We calculated the change in volume per atom and distance to the site's neighbours of 11 point defects in crystals that contain indium with PBEsol, using VASP, and collect the results in the table below.

```
crystal	crystal structure	defect	change in volume (%)	mean distance to neighbours (Å)
Al5InSb6	C222	Zn-doped, cell of 24 atoms	-0.67	2.6229
AlIn2P3	P3m1	Mg-doped, cell of 24 atoms	-0.58	2.4876
AlGa3In4N8	P3m1	Sn-doped, cell of 48 atoms	0.29	2.0736
Al5InN6	P3m1	O-doped, cell of 48 atoms	0.52	1.9809
Al2GaInO6	Cm	N-doped, cell of 30 atoms	0.53	2.0407
AlInSbP	Pmm2	Mg-doped, cell of 32 atoms	0.76	2.6381
ScIn2Cu3O6	P-3m1	Zn-doped, cell of 36 atoms	0.91	1.8853
YSc2InN4	Pmm2	25% C, +2% biaxial strain in the (001) plane	1.74	2.3658
ScZnInO4	R3m	F-doped, cell of 28 atoms	1.99	2.2502
ScIn3N4	Pm-3m	25% C	2.01	2.3220
In2AsP	P-4m2	25% Sn	2.94	2.7224
```

With a change in volume per atom of 2.94 %, In2AsP with 25% Sn stands at the upper end of the range, while Zn-doped Al5InSb6, at -0.67 %, marks the lower end. We find no evident connection between the distance to the site's neighbours and the change in volume per atom for this set of crystals. The 6 crystals that contain aluminium have a mean change in volume per atom of 0.14 %, compared with 1.92 % for the remaining crystals.